For 11 crystals that contain antimony, formation energy, mean nearest-neighbour distance, bulk modulus and Young's modulus were calculated with SevenNet-l3i5 in SevenNet and are tabulated below.

| crystal | structure | formation energy (eV/atom) | mean nearest-neighbour distance (Å) | bulk modulus (GPa) | Young's modulus (GPa) |
|---|---|---|---|---|---|
| SnSb2O6 | R3 | -1.23 | 2.0595 | 39.10 | 40 |
| ScAlSb2 | P4/mmm | -0.40 | 2.9301 | 53.44 | 45 |
| Al3BSb2As2 | Pmm2 | -0.08 | 2.4426 | 61.15 | 66 |
| Al4In4SbAs3P4 | Cm | -0.34 | 2.4770 | 57.41 | 77 |
| Ga2In2SbP3 | Cm | -0.24 | 2.4900 | 56.01 | 78 |
| AlBSbAs | R3m | 0.04 | 2.2598 | 66.89 | 80 |
| TiCrNi2Sb2 | R3m | -0.32 | 2.5635 | 125.85 | 125 |
| AlFe3Ni3Sb | Amm2 | -0.18 | 2.5050 | 158.87 | 127 |
| Hf3Ta3Sb2 | Pmm2 | -0.19 | 2.7862 | 149.86 | 137 |
| AlB2SbP2 | P3m1 | -0.04 | 2.1156 | 84.68 | 140 |
| Mn3Sb | Cu3Au type | 0.03 | 2.6959 | 189.12 | 231 |

Crystals with a higher formation energy mostly have a higher Young's modulus as well. An exception is Al3BSb2As2: its formation energy is higher than that of TiCrNi2Sb2 (-0.08 eV/atom against -0.32 eV/atom), yet its Young's modulus is lower (66 GPa against 125 GPa).